**Calculated distance to the site's neighbours and change in volume per atom of antimony-doped crystals**

Using Quantum ESPRESSO 7.5 at the LDA level, we obtain the distance to the site's neighbours and change in volume per atom for 12 antimony-doped crystals. The table below summarizes them.

```
crystal	crystal structure	defect	mean distance to neighbours (Å)	change in volume (%)
SnSiO4	Cmmm	Sb-doped, cell of 24 atoms	2.071	1.84
ZrSnO4	Cmmm	Sb-doped, cell of 24 atoms	2.090	1.04
CdO	rock salt	Sb-doped, cell of 32 atoms	2.312	2.09
BeCdSeS	R3m	Sb-doped, cell of 28 atoms	2.313	2.36
Ge3C	R3m	Sb-doped, cell of 28 atoms	2.476	2.04
MoP	WC type	Sb-doped, cell of 36 atoms	2.574	2.05
SiGe	Pmm2	Sb-doped, cell of 24 atoms	2.584	1.87
ZnCdSeS	P3m1	Sb-doped, −1.5% biaxial strain in the (0001) plane, cell of 36 atoms	2.618	1.14
MnTe	NiAs type	Sb-doped, cell of 32 atoms	2.647	-2.58
GaIn5As3N3	P31m	Sb-doped, cell of 36 atoms	2.679	1.13
Cd2TeSe	P3m1	Sb-doped, cell of 36 atoms	2.700	-0.34
MgAl2InSi2	Pmn2_1	Sb-doped, cell of 24 atoms	2.965	3.84
```

We find no clear connection between the change in volume per atom and the distance to the site's neighbours of these crystals. Sb-doped SnSiO4 and Sb-doped SiGe have nearly the same change in volume per atom, 1.84 % and 1.87 %, yet their distance to the site's neighbours differs clearly: 2.071 Å against 2.584 Å.